We take 7 crystals of space group Imm2 and compare their density and effective electron mass, calculated with r2SCAN using the unnamed code. Mean atomic mass is read off the composition, so it is not a result of the runs.

| crystal | density (g/cm³) | electron mass (mₑ) | mean atomic mass (u) |
|---|---|---|---|
| LaSc3InN5 | 5.8 | 0.494 | 45.9 |
| Al2GaB2As5 | 4.6 | 0.348 | 52.0 |
| HfSiGeSnO8 | 7.0 | 0.330 | 43.8 |
| Al5SbAs4 | 3.8 | 0.324 | 55.6 |
| YSc2In3N6 | 6.7 | 0.322 | 50.6 |
| Al2GaSb2As | 4.5 | 0.170 | 73.7 |
| CdHg2S3 | 6.5 | 0.045 | 101.6 |

The effective electron mass spans from CdHg2S3, at 0.045 mₑ, to LaSc3InN5, at 0.494 mₑ. A higher mean atomic mass usually comes with a smaller effective electron mass here, with some exceptions. LaSc3InN5 breaks this: its mean atomic mass is higher than that of HfSiGeSnO8, 45.9 u against 43.8 u, yet its effective electron mass is larger, 0.494 mₑ against 0.330 mₑ.